## Crystals of four elements: band gap and shear modulus

For this part of the report we calculated the band gap and shear modulus of 7 crystals of four elements using PBE in the unnamed plane-wave code, and the results are collected in the table. The mean atomic mass column is simply worked out from each formula.

| crystal | band gap (eV) | mean atomic mass (u) | shear modulus (GPa) |
|---|---|---|---|
| Sr2MgBiO6 (Fm-3m) | 0.00 | 50 | 52.3 |
| Mg2Zn4Se5S (P3m1) | 1.48 | 61 | 21.9 |
| KSn2BiO6 (C2/m) | 1.89 | 58 | 31.3 |
| Y2Si3N4O3 (P-42_1m) | 2.84 | 31 | 90.8 |
| BaSrTi2O6 (Fm-3m) | 1.81 | 42 | 107.8 |
| AlGa2In2Sb5 (R3m) | 0.00 | 100 | 23.2 |
| LaGaIn2O6 (R3) | 1.82 | 53 | 52.0 |

The shear modulus ranges from 21.9 GPa for Mg2Zn4Se5S up to 107.8 GPa for BaSrTi2O6. When we compare the shear modulus with the mean atomic mass, we see that a higher shear modulus usually comes with a lower mean atomic mass. This does not hold for BaSrTi2O6 and Y2Si3N4O3, though: the shear modulus of BaSrTi2O6 is higher (107.8 GPa compared with 90.8 GPa), yet its mean atomic mass is higher than that of Y2Si3N4O3 (42 u compared with 31 u). We should keep in mind that PBE usually underestimates band gaps compared with measurements.